The minimum direct gap and surface energy of films with (10-10) faces

The table below holds 15 films with (10-10) faces. Its columns give the minimum direct gap and surface energy. The values come from calculations with PBE in the unnamed plane-wave code.

```
crystal,crystal structure,film,minimum direct gap (eV),surface energy (J/m²)
CdTe(10-10),wurtzite,8.1 Å,1.38,0.17
Mg2Zn3SnSe3S3(10-10),P31m,12.1 Å,1.54,0.21
CdS(10-10),wurtzite,14.5 Å,1.36,0.32
AgHF2(10-10),R-3m,7.8 Å,0.71,0.26
ZnS(10-10),P6_3mc,16.7 Å,1.82,0.51
SiO2(10-10),P3_121,11.6 Å,2.39,2.36
GaCuO2(10-10),P6_3/mmc,10.5 Å,1.02,0.64
MgZn3Cd2O6(10-10),P31m,5.1 Å,1.44,0.78
MgTe(10-10),NiAs type,7.3 Å,1.90,0.36
AlAs(10-10),wurtzite,6.9 Å,1.71,0.61
Mg6Te2SeS3(10-10),P31m,19.2 Å,2.36,0.28
AlInCu2O4(10-10),P-3m1,8.1 Å,0.89,0.48
V2Tl4O7(10-10),P-3m1,5.3 Å,2.65,0.18
Sc2InN3(10-10),P-3m1,11.1 Å,0.39,2.60
SnPb2Te2Se(10-10),P-3m1,7.8 Å,0.79,0.28
```

The minimum direct gap is largest for V2Tl4O7(10-10) (2.65 eV). It is smallest for Sc2InN3(10-10) (0.39 eV). The surface energy does not follow the minimum direct gap in any clear way. Neither rises nor falls with the other. For SiO2(10-10) and Mg6Te2SeS3(10-10), the minimum direct gap nearly matches, at 2.39 eV and 2.36 eV. The surface energy clearly does not, at 2.36 J/m² and 0.28 J/m².